Listed here are 14 crystals of space group Immm together with their mean nearest-neighbour distance and formation energy, which were computed with vdW-DF-C09 using SIESTA 5.4.2.

| crystal | mean nearest-neighbour distance (Å) | formation energy (eV/atom) |
|---|---|---|
| Sr2CuO3 | 2.13 | -2.44 |
| NiAsS | 2.29 | -0.17 |
| YIn2N3 | 2.34 | -0.80 |
| Sr2CuS2O | 2.36 | -1.90 |
| NiAsSe | 2.40 | -0.03 |
| Ni2Cu3 | 2.47 | 0.04 |
| Ni2Pt | 2.54 | -0.05 |
| NiAsTe | 2.59 | 0.05 |
| HgPb2S3 | 2.82 | -0.58 |
| Ba3Al2Si2 | 2.95 | -0.51 |
| Ba3Al2Sn2 | 3.07 | -0.65 |
| Ba3Al2Pb2 | 3.09 | -0.54 |
| Ba3Al2In2 | 3.09 | -0.39 |
| HgPb2Te3 | 3.12 | -0.28 |

Among the entries, NiAsTe has the highest formation energy at 0.05 eV/atom, while Sr2CuO3 has the lowest, at -2.44 eV/atom. The formation energy and the mean nearest-neighbour distance show no clear relation to each other in this table. In the series NiAsS -0.17 eV/atom, NiAsSe -0.03 eV/atom, NiAsTe 0.05 eV/atom, each step down the group brings an increase in the formation energy.